### Crystals that contain gold: maximum zone-centre phonon frequency without LO shift, density and mean nearest-neighbour distance

The data set contains 14 crystals that contain gold. For each, the maximum zone-centre phonon frequency without LO shift, density and mean nearest-neighbour distance were calculated with PET-MAD-S 1.6, using UPET.

```
crystal     structure  max. phonon at Γ, no LO shift (cm⁻¹)  density (g/cm³)  mean nearest-neighbour distance (Å)
Au2I3            R-3c                                   124             8.20                                 2.91
In3Au            Pmm2                                   131             9.50                                 2.98
InAu3Sn4        P-3m1                                   149             9.97                                 2.85
AgAuCl2          R-3m                                   192             7.36                                 2.78
CdAu2GeTe4      I-42m                                   204             7.15                                 2.70
GaAuSe2          P3m1                                   240             6.91                                 2.46
NaYAu5Ir5        Cmm2                                   269            15.25                                 2.69
MgAu2GeSe4      I-42m                                   276             6.62                                 2.48
Li2AuBi         F-43m                                   277             9.14                                 2.92
Ga2Au2SeS3         Pm                                   343             7.66                                 2.44
Na2AuP           Cmcm                                   345             5.28                                 2.68
AlAuPt2F12        P-1                                   626             6.78                                 1.89
Au4NF           P-43m                                   666            12.17                                 2.02
AgAuB4C4         P2/m                                  1048             5.71                                 1.69
```

Of the crystals listed, AgAuB4C4 has the highest maximum zone-centre phonon frequency without LO shift (1048 cm⁻¹) and Au2I3 the lowest (124 cm⁻¹). In general, a larger mean nearest-neighbour distance is accompanied by a lower maximum zone-centre phonon frequency without LO shift, with some exceptions. One case that departs from this is Li2AuBi, whose mean nearest-neighbour distance of 2.92 Å exceeds the 2.70 Å of CdAu2GeTe4, while its maximum zone-centre phonon frequency without LO shift of 277 cm⁻¹ is higher than the 204 cm⁻¹ of CdAu2GeTe4.

These calculations do not indicate which of the crystals can actually be made. Some of the entries exist only on paper.